### Debye temperature, bulk modulus, lattice parameter a and lattice parameter b of crystals of space group Fmm2 that contain sulfur

This table gives Debye temperature, bulk modulus, lattice parameter a and lattice parameter b for 8 crystals of space group Fmm2 that contain sulfur. The values are not measured. They were calculated with PET-OMat-S, using UPET.

```
crystal       elastic Debye temperature (K)  bulk modulus (GPa)    a (Å)  b (Å)
Zn2Cd2SeS3                              262               57.03   8.0790   8.13
MnCu2SnSe2S2                            250               59.81   7.9888   7.98
MgZnCd2Se2S2                            240               51.80   8.3030   8.37
Zn2Cd2Se3S                              232               51.65   8.2855   8.33
Cu2HgGeTe2S2                            208               51.59   8.3805   8.37
GaAgHg2Se2S2                            182               48.83   8.4784   8.54
Na3SbSe2S2                              182               16.83  10.0194  10.85
Rb2Pt3Se2S2                              91               19.13   6.5815  11.22
```

The table shows a tendency for the bulk modulus to decrease as the lattice parameter b increases. Some crystals do not fit this tendency. Compare MgZnCd2Se2S2 and Zn2Cd2Se3S. MgZnCd2Se2S2 has the larger lattice parameter b, 8.37 Å against 8.33 Å. Its bulk modulus, however, is higher: 51.80 GPa against 51.65 GPa. Rb2Pt3Se2S2 has the largest lattice parameter b, 11.22 Å. MnCu2SnSe2S2 has the smallest, 7.98 Å. If we take the 3 crystals that contain cadmium, their average lattice parameter b is 8.28 Å. The remaining crystals average 9.39 Å.